The volume per atom, minimum optical phonon frequency and elastic constant C13 of crystals of three elements from calculation

Calculations with MACE 0.3.16 at the MACE-MPA-0 level supply the volume per atom, minimum optical phonon frequency and elastic constant C13 of the 16 crystals of three elements assembled in the table.

| crystal | volume per atom (Å³) | min. optical phonon at Γ (cm⁻¹) | C13 (GPa) |
|---|---|---|---|
| HgPt2Te3 (P-3m1) | 26.22 | 45 | 36.5 |
| TiSnTe (P3m1) | 23.89 | 51 | 29.0 |
| ZnHgS2 (P-6m2) | 23.47 | −187 | 36.0 |
| LiInS2 (R3m) | 21.01 | 72 | 16.9 |
| Cu2ICl (R-3m) | 20.34 | −83 | 32.5 |
| Li4MgP2 (R-3m) | 19.27 | 67 | 10.5 |
| ZrNbRu2 (P4/mmm) | 16.90 | 92 | 162.0 |
| ZrGeC2 (R3m) | 14.41 | 16 | 86.6 |
| GaCd2Ni3 (P4/mmm) | 14.37 | 79 | 104.3 |
| NiPdGe (P3m1) | 14.31 | 84 | 109.9 |
| Th2InH4 (I4/mcm) | 14.19 | 41 | 64.8 |
| Zr7Pb2O16 (R-3) | 13.34 | 39 | 129.8 |
| TiTa2Co9 (R3m) | 12.08 | 77 | 133.9 |
| Hf4WC5 (R-3m) | 12.05 | 73 | 193.3 |
| ScGa5N6 (R3) | 12.01 | 134 | 74.1 |
| TiTaCo6 (P4/mmm) | 11.93 | 124 | 178.3 |

On the whole, the elastic constant C13 and the volume per atom move in opposite directions: where the elastic constant C13 is higher, the volume per atom is usually smaller. One pair that goes against it is ZrNbRu2 and ScGa5N6. Although ZrNbRu2 has the higher elastic constant C13, 162.0 GPa compared with 74.1 GPa, its volume per atom of 16.90 Å³ is larger than the 12.01 Å³ of ScGa5N6.

A further exception is found in HgPt2Te3 and Li4MgP2: HgPt2Te3 has the higher elastic constant C13 (36.5 GPa against 10.5 GPa), yet its volume per atom of 26.22 Å³ is larger than the 19.27 Å³ of Li4MgP2. The highest elastic constant C13 in the set belongs to Hf4WC5 (193.3 GPa), and the lowest to Li4MgP2 (10.5 GPa).

Where the table reports a negative phonon frequency, this should be read as an imaginary frequency, which in turn shows that the crystal is not stable in the form considered.